Films that contain arsenic, mean nearest-neighbour distance and surface energy

Table of mean nearest-neighbour distance and surface energy, calculated with SevenNet-l3i5 in SevenNet 0.13.0, covering 13 films that contain arsenic.

| crystal | crystal structure | film | mean nearest-neighbour distance (Å) | surface energy (J/m²) |
|---|---|---|---|---|
| GaInSbAs(11-20) | P3m1 | 4.4 Å | 2.54 | 0.36 |
| YAsO4(110) | I4_1/amd | 5.0 Å | 1.82 | 0.76 |
| AlInAsP(11-20) | R3m | 4.1 Å | 2.42 | 0.47 |
| Nb6AsP5(010) | Imm2 | 10.0 Å | 2.49 | 2.43 |
| EuCd2As2(0001) | P-3m1 | 21.8 Å | 2.82 | 0.38 |
| MgSnAs2(11-20) | R3m | 6.5 Å | 2.58 | 0.43 |
| Ga4As3P(11-20) | R3m | 6.0 Å | 2.42 | 0.62 |
| Al2Ga3As5(010) | Cm | 8.1 Å | 2.46 | 0.60 |
| AlGaIn2As4(010) | Cm | 10.4 Å | 2.52 | 0.50 |
| ScAs(001) | rock salt | 10.8 Å | 2.70 | 0.60 |
| AlGa4AsP4(11-20) | R3m | 7.8 Å | 2.36 | 0.70 |
| In2SbAs(11-20) | R3m | 6.7 Å | 2.72 | 0.34 |
| Al3In2As5(100) | I-4m2 | 6.2 Å | 2.52 | 0.56 |

Of all entries, EuCd2As2(0001) shows the largest mean nearest-neighbour distance (2.82 Å) and YAsO4(110) the smallest (1.82 Å). In crystals whose surface energy is higher, the mean nearest-neighbour distance is mostly smaller. Against the trend, ScAs(001) has a mean nearest-neighbour distance of 2.70 Å, larger than the 2.42 Å of AlInAsP(11-20), even though its surface energy of 0.60 J/m² is higher than the 0.47 J/m² of AlInAsP(11-20).